Computed volume per atom, elastic constant C11 and transverse speed of sound for crystals of space group P-6m2

For 13 crystals of space group P-6m2, the table gives the volume per atom, elastic constant C11 and transverse speed of sound. The calculations used EAM as implemented in LAMMPS.

| crystal | volume per atom (Å³) | C11 (GPa) | transverse speed of sound (km/s) |
|---|---|---|---|
| Cu7Au | 12.6 | 154.6 | 1.6 |
| Fe2CoPt | 11.9 | 224.1 | 1.7 |
| NiAg9 | 16.7 | 159.8 | 1.8 |
| Fe3Pd | 12.7 | 194.8 | 2.1 |
| Fe2Pd | 12.9 | 213.4 | 2.1 |
| Co2CuAg | 13.0 | 201.4 | 2.2 |
| NiCu6Pt | 11.7 | 241.4 | 2.2 |
| Fe2CoNi | 11.3 | 215.6 | 2.3 |
| CoNi2Pd | 12.1 | 241.0 | 2.4 |
| Ni3Pd | 12.1 | 240.2 | 2.4 |
| TiCo2Ag | 14.4 | 202.4 | 2.4 |
| Co2NiPd | 12.2 | 254.2 | 2.5 |
| Co2NiCu | 11.3 | 262.8 | 2.7 |

There is a tendency for the elastic constant C11 to increase with the transverse speed of sound. Compare Co2CuAg and Fe2CoPt. The transverse speed of sound is 2.2 km/s for Co2CuAg and 1.7 km/s for Fe2CoPt. The elastic constant C11 of Co2CuAg, 201.4 GPa, is nevertheless lower than that of Fe2CoPt, 224.1 GPa. For the 7 crystals that contain nickel, the mean transverse speed of sound is 2.3 km/s, against 2.0 km/s for the rest.